The band gaps of crystals of three elements

For 7 crystals of three elements, we calculated the band gaps with PBEsol in FLEUR, and the results are listed in the table. Before these calculations, the structures had been relaxed with r2SCAN, which is not the method used for the values here. The mean atomic mass in the table is not a calculated result. It follows directly from the chemical formula.

```
crystal,band gap (eV),mean atomic mass (u)
CuAuSn (I4/mmm),0.0,126.41
BaZn2As2 (I4/mmm),0.0,83.59
CsCdCl3 (cubic perovskite),1.6,70.33
Rb2TeCl6 (Fm-3m),2.5,56.80
ZrHfO4 (R-3m),3.4,55.62
LiTaN2 (R-3m),1.1,53.98
Nb2CN (R-3m),0.0,52.96
```

Sorting the table by band gap does not put the mean atomic mass in any recognisable order.